For 10 crystals of space group P2 that contain oxygen, band gaps were calculated with LDA, using GPAW. The results are tabulated below. Structures were relaxed beforehand with PBE. The mean atomic mass column comes from the chemical formula, not from the calculations. As usual for LDA, the band gaps here are likely smaller than measured ones.

<table>
<tr><th>crystal</th><th>band gap (eV)</th><th>mean atomic mass (u)</th></tr>
<tr><td>ZrSiO4</td><td>4.64</td><td>30.55</td></tr>
<tr><td>HfSiO4</td><td>4.56</td><td>45.10</td></tr>
<tr><td>ZrSiGeO6</td><td>4.22</td><td>31.99</td></tr>
<tr><td>LuYTa2O8</td><td>3.99</td><td>62.81</td></tr>
<tr><td>LaLuTa2O8</td><td>3.90</td><td>66.98</td></tr>
<tr><td>TiSiO4</td><td>3.81</td><td>23.32</td></tr>
<tr><td>MgHfTa2O8</td><td>3.62</td><td>57.72</td></tr>
<tr><td>Lu2TaNbO8</td><td>3.52</td><td>62.65</td></tr>
<tr><td>SiGeSnO6</td><td>2.60</td><td>35.05</td></tr>
<tr><td>Si2GeSn3O12</td><td>1.81</td><td>37.61</td></tr>
</table>

In this set, band gap does not follow mean atomic mass in any clear way.